Calculated static permittivity, refractive index, birefringence and mean nearest-neighbour distance of crystals that contain aluminium

Each row gives the calculated static permittivity, refractive index, birefringence and mean nearest-neighbour distance for one of 6 crystals that contain aluminium. The calculations used LDA, run in VASP.

| crystal | structure | static relative permittivity | long-wavelength refractive index | birefringence, extraordinary less ordinary index | mean nearest-neighbour distance (Å) |
|---|---|---|---|---|---|
| AlGa2InO6 | R3 | 13.1 | 2.04 | -0.0295 | 1.92 |
| YAlO3 | R-3c | 40.1 | 2.06 | -0.0479 | 1.94 |
| Al2GaInN4 | I-4 | 9.7 | 2.34 | -0.0173 | 1.92 |
| La2LuAlO6 | R-3 | 31.5 | 2.20 | -0.0985 | 2.02 |
| AlPO4 | P3_121 | 4.8 | 1.57 | 0.0102 | 1.56 |
| AlP | zinc blende | 10.5 | 2.88 | 0.0000 | 2.36 |

A larger mean nearest-neighbour distance generally goes with a higher refractive index. YAlO3 and Al2GaInN4 depart from this. YAlO3 has the larger mean nearest-neighbour distance (1.94 Å against 1.92 Å), yet its refractive index is lower (2.06 against 2.34). The largest mean nearest-neighbour distance in the table belongs to AlP (2.36 Å), the smallest to AlPO4 (1.56 Å).